# Band gap and energy above the bulk of sheets that contain selenium

Listed here are 12 sheets that contain selenium with their band gap and energy above the bulk, calculated at the r2SCAN+rVV10 level using VASP.

```
crystal              form  band gap (eV)  energy above the bulk (J/m²)
MoSeS            3 layers           0.30                          0.43
TaMoSe4          2 layers           0.00                          0.41
GeBi2Se4         2 layers           0.00                          0.36
Ti2TaSe6         2 layers           0.00                          0.36
GeBiSbSe4    single layer           0.19                          0.36
Ge2Sb4Te7Se      2 layers           0.00                          0.34
HfSeS            2 layers           1.09                          0.31
Ge2Bi2Se5        2 layers           0.69                          0.29
GeSn2Se3S3       2 layers           0.69                          0.29
TiSn2Se2S4       2 layers           0.41                          0.29
SiSeS        single layer           1.02                          0.28
AgBiP2Se6    single layer           1.84                          0.26
```

The table shows a general trend of lower energies above the bulk in crystals with larger band gaps. Compared with Ge2Sb4Te7Se, MoSeS has a larger band gap, 0.30 eV against 0.00 eV. Its energy above the bulk, however, is higher: 0.43 J/m² for MoSeS and 0.34 J/m² for Ge2Sb4Te7Se. At 0.43 J/m², the energy above the bulk of MoSeS is the highest in the set. The lowest energy above the bulk belongs to AgBiP2Se6, with 0.26 J/m².